## Results for crystals of space group I-4m2: elastic constant C11, elastic constant C12 and band gap

The table lists 10 crystals of space group I-4m2 together with their elastic constant C11, elastic constant C12 and band gap. All values were calculated with PBEsol in VASP 6.6.1.

| crystal | C11 (GPa) | C12 (GPa) | band gap (eV) |
|---|---|---|---|
| ZrGeO4 | 307.4 | 100.1 | 3.07 |
| Sc2AlN3 | 271.3 | 73.0 | 2.01 |
| Be4CdSe3S2 | 142.8 | 29.4 | 1.97 |
| Ga2InB2N5 | 426.4 | 68.1 | 1.63 |
| Al5As2P3 | 147.7 | 34.2 | 1.32 |
| Al5As3P2 | 142.3 | 32.9 | 1.30 |
| MgCd4Se5 | 77.1 | 32.4 | 0.81 |
| Al5Sb2P3 | 129.6 | 31.1 | 0.80 |
| Cd3SeS2 | 86.6 | 36.7 | 0.77 |
| Cd5Te4Se | 66.7 | 25.9 | 0.53 |

Most crystals with a larger band gap also have a higher elastic constant C11. This is a tendency, not a strict rule. Not every pair fits. Compare Sc2AlN3 (band gap 2.01 eV, elastic constant C11 271.3 GPa) with Ga2InB2N5 (band gap 1.63 eV, elastic constant C11 426.4 GPa). The band gap is larger for Sc2AlN3, and yet the elastic constant C11 is lower. Of the crystals in the table, 4 contain selenium. These have a mean band gap of 1.02 eV. The other crystals have a mean of 1.69 eV.